For each of 13 point defects in crystals that contain indium, the table gives the maximum shift of a host atom, maximum gap near the Fermi level and defect formation energy, computed with PBEsol using the GPAW code.

| crystal | crystal structure | defect | max. shift of a host atom (Å) | max. gap near the Fermi level (eV) | defect formation energy (eV) |
|---|---|---|---|---|---|
| ScAlInN3 | P3m1 | Sc-on-Al antisite, −1.5% biaxial strain in the (0001) plane, cell of 24 atoms | 0.1 | 1.270 | -1.3 |
| NaInSe2 | R-3m | Na-on-In antisite, cell of 28 atoms | 0.2 | 1.269 | 1.4 |
| AlIn3P4 | P-43m | Al-on-In antisite, cell of 32 atoms | 0.1 | 1.233 | -0.7 |
| GaInAs2 | R3m | As-on-Ga antisite, cell of 28 atoms | 0.2 | 0.403 | 1.7 |
| Al5InAs6 | Cm | As vacancy (site 2 of 6), cell of 23 atoms | 1.0 | 0.295 | 2.5 |
| ScAlIn2N4 | Cmmm | N interstitial, cell of 33 atoms | 0.5 | 0.454 | 2.9 |
| InN | zinc blende | In interstitial, cell of 33 atoms | 1.9 | 0.224 | 6.0 |
| In2CS | R3m | S vacancy, cell of 27 atoms | 0.3 | 0.303 | 2.4 |
| InAlN2 | P3m1 | Cu interstitial, cell of 37 atoms | 0.2 | 0.211 | 3.6 |
| InBiSe3 | – | Se vacancy (next to 2 Bi and 1 In), sheet, cell of 19 atoms | 0.4 | 0.312 | 1.5 |
| InCuSeS | Pmm2 | Se vacancy, cell of 31 atoms | 0.5 | 0.357 | 1.8 |
| GaInSe2 | – | Se vacancy (next to 3 In), sheet, cell of 35 atoms | 0.3 | 0.903 | 2.1 |
| ScNb2InO8 | P2 | In interstitial, cell of 25 atoms | 2.4 | 2.431 | 5.0 |

On the whole, crystals with a higher defect formation energy also have a larger maximum shift of a host atom, though the rule is not strict. The comparison of the Cu interstitial in InAlN2 with the Se vacancy in InCuSeS goes against the trend. With 3.6 eV to 1.8 eV, the Cu interstitial in InAlN2 has the higher defect formation energy, but with 0.2 Å to 0.5 Å, its maximum shift of a host atom is the smaller of the two.

Each defect carries no charge, and its energy assumes that atoms are exchanged with the pure elements.